## Calculated Fermi velocity and maximum atomic spin moment of crystals with the Heusler structure

The table lists Fermi velocity and maximum atomic spin moment for 6 crystals with the Heusler structure, calculated with revPBE in SIESTA 5.4.2. Structures used here come from an earlier relaxation with PBEsol. Unlike the other columns, the mean atomic mass does not come from the calculations but from the formula.

```
crystal	mean Fermi velocity (×10⁵ m/s)	mean atomic mass (u)	max. spin moment of an atom (μB)
TaFeRu2	3.661	109.7	3.2
VNi2Sn	1.901	71.8	1.1
FeRu2Sn	3.846	94.2	3.2
MnNi2Sn	4.717	72.8	3.7
FeRu2Pb	3.933	116.3	3.2
VFeRu2	3.110	77.2	3.0
```

The Fermi velocity ranges from 1.901 ×10⁵ m/s for VNi2Sn to 4.717 ×10⁵ m/s for MnNi2Sn. Crystals with a larger maximum atomic spin moment tend to have a higher Fermi velocity as well.